Crystals with the Heusler structure compared by lattice parameter a and maximum zone-centre phonon frequency without LO shift

Calculations with PBE in VASP 6.6.1 supplied the lattice parameter a and maximum zone-centre phonon frequency without LO shift shown for the 9 crystals with the Heusler structure in this table.

```
crystal	a (Å)	max. phonon at Γ, no LO shift (cm⁻¹)
Li2CuSn	6.3062	364
LiGaAg2	6.3770	319
Li2LaGa	6.8927	318
Al2NiCu	5.8712	302
Ti2MnOs	6.0886	294
Ga2AuPd	6.3824	136
MgInSn2	7.4852	135
ScInSn2	7.4523	100
InCdSn2	7.5473	81
```

On the whole, the maximum zone-centre phonon frequency without LO shift runs against the lattice parameter a. Where the lattice parameter a is larger, the maximum zone-centre phonon frequency without LO shift is usually lower. Compare Li2CuSn with Al2NiCu. The former has the larger lattice parameter a, 6.3062 Å against 5.8712 Å, but its maximum zone-centre phonon frequency without LO shift is higher, 364 cm⁻¹ against 302 cm⁻¹. The largest lattice parameter a in the set belongs to InCdSn2 (7.5473 Å), and the smallest belongs to Al2NiCu (5.8712 Å). Taking only the 3 crystals that contain indium, the lattice parameter a averages 7.4949 Å, whereas the others average 6.3197 Å. Although LiGaAg2 and Ga2AuPd are almost equal in lattice parameter a (6.3770 Å and 6.3824 Å), they differ markedly in maximum zone-centre phonon frequency without LO shift (319 cm⁻¹ and 136 cm⁻¹).